Films with (110) faces that contain nickel and their calculated net spin moment per atom and work function

For 7 films with (110) faces that contain nickel, the net spin moment per atom and work function given in the table were obtained from LDA calculations performed with CP2K. Prior to these calculations, all structures were relaxed with PBE.

```
crystal        crystal structure    film  net moment per atom (μB)  work function (eV)
CoNiSi2(110)                Pmm2   6.6 Å                      0.00               5.036
Al2CoNi(110)              P4/mmm   4.1 Å                      0.00               4.850
MnAlNiSi(110)              F-43m   4.0 Å                      0.79               4.627
Fe2NiCu(110)              P4/mmm   3.6 Å                      1.67               4.573
AlCoNi(110)         half-Heusler   3.9 Å                      0.59               4.514
MnNi2Ge(110)             Heusler   6.2 Å                      1.11               4.508
MnNi(110)                 P4/mmm  10.2 Å                      2.22               4.366
```

The net spin moment per atom tends to decrease as the work function increases, so that crystals whose work function is larger mostly show a smaller net spin moment per atom. For MnAlNiSi(110) and AlCoNi(110) the tendency does not hold. With 4.627 eV, the work function of MnAlNiSi(110) is larger than the 4.514 eV of AlCoNi(110), yet its net spin moment per atom, 0.79 μB, is larger than 0.59 μB. The 3 crystals that contain cobalt have a mean net spin moment per atom of 0.20 μB, while the remaining ones average 1.45 μB.